Calculated volume per atom and density for crystals of space group F-43m that contain beryllium

Logged here are 12 crystals of space group F-43m that contain beryllium with their volume per atom and density, computed at the PBE level using VASP. Mean atomic masses are worked out from the formulae alone and are not part of the computed results.

```
crystal  volume per atom (Å³)  mean atomic mass (u)  density (g/cm³)
Zr2BeS4                 27.47                  45.7              2.8
BeCd3S4                 34.62                  59.3              2.8
Be3Te4                  44.76                  76.8              2.8
Ca4BeBi                 34.49                  63.1              3.0
BeSe                    22.93                  44.0              3.2
Be3Se4                  24.95                  49.0              3.3
SrBe4Cd                 15.34                  39.3              4.3
ZnBe4Se                 11.46                  30.1              4.4
Be4PdP                  10.22                  28.9              4.7
BeSe5                   21.57                  67.3              5.2
YbBe5                   11.57                  36.4              5.2
BeRh4W                  14.81                 100.7             11.3
```

By and large, the density falls as the volume per atom rises. Crystals whose volume per atom is larger tend to have a density that is lower. BeRh4W goes against this: its volume per atom is larger than that of Be4PdP (14.81 Å³ against 10.22 Å³), yet its density is higher (11.3 g/cm³ against 4.7 g/cm³). BeRh4W takes up more volume per atom than Be4PdP but its atoms average 100.7 u against 28.9 u. The heavier atoms are what make BeRh4W the denser crystal. With PBE, volumes generally run slightly above measured values and densities slightly below.